The table lists the mean nearest-neighbour distance and maximum zone-centre phonon frequency without LO shift of 11 crystals that contain sulfur, calculated with PBEsol in the unnamed code.

| crystal | structure | mean nearest-neighbour distance (Å) | max. phonon at Γ, no LO shift (cm⁻¹) |
|---|---|---|---|
| MgSO4 | Cmcm | 1.5692 | 1205.5 |
| CdSO4 | Cmcm | 1.6134 | 1116.7 |
| BaSO4 | Cmcm | 1.6895 | 1100.6 |
| AlAgS2 | P6_3/mmc | 2.3467 | 490.3 |
| ZnS | R3m | 2.3191 | 337.9 |
| Zn3HgS4 | P3m1 | 2.3398 | 337.6 |
| ZnS | P6_3mc | 2.3187 | 337.5 |
| CdS | wurtzite | 2.5209 | 295.3 |
| HgS | R3m | 2.5425 | 280.5 |
| TlAgS | Pnma | 2.6941 | 276.8 |
| La2S3 | P-3m1 | 2.8484 | 266.6 |

Crystals with a higher maximum zone-centre phonon frequency without LO shift mostly have a smaller mean nearest-neighbour distance. One exception is AlAgS2 compared with ZnS (P6_3mc): a higher maximum zone-centre phonon frequency without LO shift (490.3 cm⁻¹ against 337.5 cm⁻¹), but a larger mean nearest-neighbour distance (2.3467 Å against 2.3187 Å). La2S3 tops the table in mean nearest-neighbour distance with 2.8484 Å, while MgSO4 is at the bottom with 1.5692 Å.